## Worked example with crystals that contain barium and their elastic constant C44, transverse speed of sound, Poisson's ratio and longitudinal speed of sound

For this exercise we took 8 crystals that contain barium and calculated their elastic constant C44, transverse speed of sound, Poisson's ratio and longitudinal speed of sound with rev-vdW-DF2, using CP2K. The results are in the table.

```
crystal           structure  C44 (GPa)  transverse speed of sound (km/s)  Poisson's ratio  longitudinal speed of sound (km/s)
K3BaSe2I             P4/mmm          5                               1.8            0.275                                 3.3
K3BaSe2Br            P4/mmm          5                               1.9            0.270                                 3.5
K3BaSe2Cl            P4/mmm          6                               2.0            0.268                                 3.6
BaMg2Sb2              P-3m1         26                               2.4            0.229                                 4.0
BaLiSb                P-6m2         17                               2.2            0.214                                 3.6
BaLiBi                P-6m2         15                               1.8            0.214                                 3.0
BaAl2           cubic Laves         31                               2.7            0.212                                 4.5
BaGeO3     cubic perovskite        140                               4.0            0.186                                 6.5
```

When we sorted the crystals by transverse speed of sound, the longitudinal speed of sound mostly rose along with it: where the transverse speed of sound was higher, the longitudinal speed of sound was usually higher too. The longitudinal speed of sound decreased steadily along the series K3BaSe2Cl 3.6 km/s, K3BaSe2Br 3.5 km/s, K3BaSe2I 3.3 km/s, where one element went down its group of the periodic table. Of all the crystals, BaGeO3 had the highest longitudinal speed of sound (6.5 km/s), while BaLiBi had the lowest (3.0 km/s).

A calculation of this kind could not tell us whether all of these crystals can be made. Several of them exist only on paper.